Density and volume per atom in a set of crystals of space group P4/mmm

For 14 crystals of space group P4/mmm, I calculated density and volume per atom with PBE in VASP, and the table collects them. Unlike the other columns, the mean atomic mass follows from the formula alone.

| crystal | density (g/cm³) | mean atomic mass (u) | volume per atom (Å³) |
|---|---|---|---|
| NdPbI4 | 5.9 | 143 | 40.4 |
| In2SnTe2 | 5.9 | 121 | 34.0 |
| LuTlAu4 | 11.4 | 195 | 28.5 |
| CsBe3Ag | 3.2 | 54 | 27.4 |
| Na4TeC | 2.4 | 39 | 26.5 |
| SbP | 5.4 | 76 | 23.4 |
| KRuP4 | 3.2 | 44 | 23.2 |
| Na2GaCl3 | 2.7 | 37 | 22.9 |
| KRe3 | 11.8 | 149 | 21.1 |
| LiNb | 4.9 | 50 | 17.0 |
| MgBe2Te2O | 5.2 | 52 | 16.8 |
| CaC | 2.9 | 26 | 15.1 |
| LiAl5B | 2.4 | 22 | 14.9 |
| Li2Al3H9 | 1.2 | 7 | 10.6 |

For Li2Al3H9 the volume per atom is 10.6 Å³, the smallest in the set, whereas NdPbI4 reaches 40.4 Å³, the largest. There is a tendency for mean atomic mass and volume per atom to rise together: where the mean atomic mass is higher, the volume per atom is usually larger too. Against the tendency, KRe3 and CsBe3Ag stand the other way round in volume per atom: KRe3 has the higher mean atomic mass (149 u vs. 54 u), but a volume per atom of 21.1 Å³, which is smaller than 27.4 Å³. If you take the 3 crystals that contain lithium, their volume per atom averages 14.2 Å³, while the rest come to 25.4 Å³.